## Computed band gaps of crystals of space group Pm

This table gives computed band gaps for 6 crystals of space group Pm. The calculations used LAK as implemented in VASP. All structures had been relaxed with LDA before these calculations. The mean atomic mass follows from the composition. It is not an output of the calculations.

| crystal | mean atomic mass (u) | band gap (eV) |
|---|---|---|
| Si2GeN4 | 26.4 | 4.805 |
| Ni3PtSi3Ge | 66.0 | 0.000 |
| HfSi2N4 | 41.5 | 3.118 |
| NbNi4Ge3 | 68.2 | 0.000 |
| Ta2VSbO10 | 49.6 | 1.315 |
| YSc6GaN8 | 33.8 | 0.714 |

Averaged over the 3 crystals that contain nitrogen, the band gap is 2.879 eV. The other crystals give a mean of 0.438 eV. We observe an inverse trend between the band gap and the mean atomic mass. Exceptions may occur. Compare HfSi2N4 with YSc6GaN8. The band gap is larger for HfSi2N4 (3.118 eV against 0.714 eV). The mean atomic mass is higher for HfSi2N4 (41.5 u against 33.8 u).